The following table reports calculated values of the density and volume per atom for 7 crystals that contain tellurium, obtained at the PBEsol level in GPAW. The mean atomic mass requires no calculation, since it is fixed by the formula of each crystal.

| crystal | density (g/cm³) | mean atomic mass (u) | volume per atom (Å³) |
|---|---|---|---|
| Sb2Te3 (C2/c) | 6.699 | 125.3 | 31.05 |
| Cd5Te4Se (I-4) | 5.866 | 115.1 | 32.59 |
| Sn3PbTe4 (Pm-3m) | 7.105 | 134.2 | 31.37 |
| Al4TeSeS2 (Pm) | 3.034 | 47.3 | 25.90 |
| Ge4PbTe3Se2 (Cm) | 6.740 | 103.8 | 25.58 |
| Te8Se (C2) | 6.572 | 122.2 | 30.88 |
| Zn2TeSe (Pm) | 5.619 | 84.3 | 24.92 |

The largest volume per atom in the set belongs to Cd5Te4Se (32.59 Å³), and the smallest to Zn2TeSe (24.92 Å³). The data suggest that the mean atomic mass is generally higher in crystals whose volume per atom is larger. A counterexample is provided by Cd5Te4Se, whose volume per atom is larger than that of Sb2Te3 (32.59 Å³ against 31.05 Å³) while its mean atomic mass is lower (115.1 u against 125.3 u).